Comparison of density, density of states near the Fermi level and formation energy across crystals that contain iron

Listed below are 13 crystals that contain iron with their density, density of states near the Fermi level and formation energy. All values were computed with PBE using VASP.

```json
[
  {"crystal": "Fe2Ni3Ag3", "structure": "P4mm", "density (g/cm³)": 9.13, "DOS within 0.2 eV of the Fermi level (states/eV per atom)": 1.2, "formation energy (eV/atom)": 0.22},
  {"crystal": "V6FePt", "structure": "Pm-3", "density (g/cm³)": 8.71, "DOS within 0.2 eV of the Fermi level (states/eV per atom)": 0.7, "formation energy (eV/atom)": -0.31},
  {"crystal": "Al3FeNi3Ag", "structure": "P4mm", "density (g/cm³)": 6.96, "DOS within 0.2 eV of the Fermi level (states/eV per atom)": 0.6, "formation energy (eV/atom)": -0.39},
  {"crystal": "Fe7Co", "structure": "C2/m", "density (g/cm³)": 8.14, "DOS within 0.2 eV of the Fermi level (states/eV per atom)": 0.8, "formation energy (eV/atom)": -0.01},
  {"crystal": "FeB", "structure": "Pnma", "density (g/cm³)": 6.95, "DOS within 0.2 eV of the Fermi level (states/eV per atom)": 0.8, "formation energy (eV/atom)": -0.37},
  {"crystal": "Na2FeCoAs2", "structure": "P-4m2", "density (g/cm³)": 4.87, "DOS within 0.2 eV of the Fermi level (states/eV per atom)": 0.5, "formation energy (eV/atom)": -0.33},
  {"crystal": "CrFeB8", "structure": "C2/m", "density (g/cm³)": 4.38, "DOS within 0.2 eV of the Fermi level (states/eV per atom)": 0.1, "formation energy (eV/atom)": -0.23},
  {"crystal": "FeSi", "structure": "P6_3/mmc", "density (g/cm³)": 4.49, "DOS within 0.2 eV of the Fermi level (states/eV per atom)": 1.0, "formation energy (eV/atom)": 0.23},
  {"crystal": "FeAuSe2", "structure": "R3m", "density (g/cm³)": 7.10, "DOS within 0.2 eV of the Fermi level (states/eV per atom)": 1.1, "formation energy (eV/atom)": 0.01},
  {"crystal": "FeNi", "structure": "P2/m", "density (g/cm³)": 8.39, "DOS within 0.2 eV of the Fermi level (states/eV per atom)": 0.8, "formation energy (eV/atom)": -0.03},
  {"crystal": "FeNi2Rh", "structure": "Pmm2", "density (g/cm³)": 9.50, "DOS within 0.2 eV of the Fermi level (states/eV per atom)": 0.9, "formation energy (eV/atom)": -0.06},
  {"crystal": "Fe2Co3Pt3", "structure": "P-4m2", "density (g/cm³)": 13.81, "DOS within 0.2 eV of the Fermi level (states/eV per atom)": 0.8, "formation energy (eV/atom)": -0.13},
  {"crystal": "TiNbFe4", "structure": "F-43m", "density (g/cm³)": 7.80, "DOS within 0.2 eV of the Fermi level (states/eV per atom)": 1.3, "formation energy (eV/atom)": -0.22}
]
```

A higher formation energy generally goes with a higher density of states near the Fermi level. Fe7Co and TiNbFe4 depart from this. Fe7Co has the higher formation energy (-0.01 eV/atom against -0.22 eV/atom), yet its density of states near the Fermi level is lower (0.8 states/eV per atom against 1.3 states/eV per atom). A further exception is CrFeB8, which has a higher formation energy than FeB (-0.23 eV/atom against -0.37 eV/atom), yet its density of states near the Fermi level is lower: 0.1 states/eV per atom against 0.8 states/eV per atom. No crystal in the table exceeds the density of states near the Fermi level of TiNbFe4, which is 1.3 states/eV per atom. None falls below that of CrFeB8, which is 0.1 states/eV per atom.

PBE usually gives volumes slightly larger than measured, and so densities slightly too low.